For 10 crystals of space group P-4m2 that contain germanium, we calculated the band gap and lattice parameter a with WC, using GPAW, and the results are collected in the table below. The mean atomic mass is included for reference and is obtained from the formula alone, not from the calculations.

<table>
<tr><th>crystal</th><th>band gap (eV)</th><th>a (Å)</th><th>mean atomic mass (u)</th></tr>
<tr><td>GeSnO4</td><td>0.73</td><td>3.39</td><td>43</td></tr>
<tr><td>Fe4Co2SiGe</td><td>0.00</td><td>3.96</td><td>55</td></tr>
<tr><td>GeSnC2</td><td>1.26</td><td>3.39</td><td>54</td></tr>
<tr><td>SiGe3</td><td>0.19</td><td>3.97</td><td>61</td></tr>
<tr><td>SiGeSn2C4</td><td>1.16</td><td>3.35</td><td>48</td></tr>
<tr><td>Ge3Sn</td><td>0.00</td><td>4.17</td><td>84</td></tr>
<tr><td>SiGe2Sn</td><td>0.00</td><td>4.12</td><td>73</td></tr>
<tr><td>Si7Ge</td><td>0.42</td><td>3.87</td><td>34</td></tr>
<tr><td>Ge3Pb</td><td>0.00</td><td>4.22</td><td>106</td></tr>
<tr><td>GeSnPb2</td><td>0.00</td><td>4.60</td><td>151</td></tr>
</table>

In general, the band gap is smaller where the lattice parameter a is larger, although the trend is not strict. An exception is GeSnC2: its lattice parameter a is larger than that of SiGeSn2C4 (3.39 Å against 3.35 Å), yet its band gap is larger (1.26 eV against 1.16 eV).

With WC, calculated band gaps tend to fall below the measured values.